This report covers 6 films that contain silicon. Their electron affinity, minimum direct gap and ionisation energy were obtained from PBE calculations carried out in CP2K 2026.2 and are given in the following table.

```
crystal         crystal structure              film  electron affinity (eV)  minimum direct gap (eV)  ionisation energy (eV)
Mg6SiGe2(100)                Immm             4.5 Å                   3.363                    0.396                     3.8
SiGe(110)             zinc blende  17.7 Å, H-capped                   3.539                    1.015                     4.5
SiGe2Sn(11-20)               P3m1   6.2 Å, H-capped                   2.948                    2.148                     4.7
Si2Ge(100)                  I-4m2   3.9 Å, H-capped                   2.967                    2.106                     5.1
ZnSiN2(11-20)                 R3m             7.7 Å                   4.338                    1.211                     5.5
SiGeN2O(100)                 P2_1            14.5 Å                   4.041                    3.000                     6.9
```

A higher ionisation energy is, for the most part, accompanied by a larger minimum direct gap. This does not hold for ZnSiN2(11-20) and SiGe2Sn(11-20). The ionisation energy is 5.5 eV for ZnSiN2(11-20) and 4.7 eV for SiGe2Sn(11-20), while the minimum direct gap is 1.211 eV and 2.148 eV, so the minimum direct gap of ZnSiN2(11-20) is smaller. The minimum direct gap ranges from 0.396 eV for Mg6SiGe2(100) to 3.000 eV for SiGeN2O(100).